The table gives calculated values of the band gap, ionisation energy and electron affinity for 9 films that contain phosphorus. The calculations were done in SIESTA with PBE. For the relaxation of the crystal structures, PBEsol was used, a different method from the one behind these values.

| crystal | crystal structure | film | band gap (eV) | ionisation energy (eV) | electron affinity (eV) |
|---|---|---|---|---|---|
| AlIn4As2P3(11-20) | R3m | 4.2 Å | 1.9 | 5.31 | 3.455 |
| Na3AlP2(001) | Ibam | 4.5 Å | 0.9 | 2.53 | 1.586 |
| GaIn4Sb2P3(11-20) | R3m | 4.3 Å | 1.6 | 5.04 | 3.418 |
| Li4PC2N3(110) | Amm2 | 4.0 Å | 3.5 | 4.87 | 1.372 |
| Al2Ga3AsP4(010) | Cm | 5.8 Å | 0.4 | 5.34 | 4.961 |
| AlGa3AsP3(11-20) | R3m | 7.8 Å | 1.2 | 5.26 | 4.076 |
| AlIn4Sb2P3(010) | R3m | 6.4 Å | 0.4 | 4.91 | 4.480 |
| In3AsPN(11-20) | P3m1 | 4.0 Å | 1.7 | 5.14 | 3.445 |
| Al2SbP(11-20) | R3m | 18.5 Å | 0.3 | 4.51 | 4.178 |

The electron affinity and the band gap tend to move in opposite directions, so a larger electron affinity usually comes with a smaller band gap. AlIn4As2P3(11-20) and Na3AlP2(001) go against this tendency. AlIn4As2P3(11-20) has the larger electron affinity of the two (3.455 eV against 1.586 eV), but its band gap (1.9 eV) is larger than that of Na3AlP2(001) (0.9 eV). The electron affinity ranges from 1.372 eV for Li4PC2N3(110) up to 4.961 eV for Al2Ga3AsP4(010). Taking only the 3 crystals that contain gallium, the mean electron affinity comes out as 4.152 eV, compared with 3.086 eV for the remaining ones.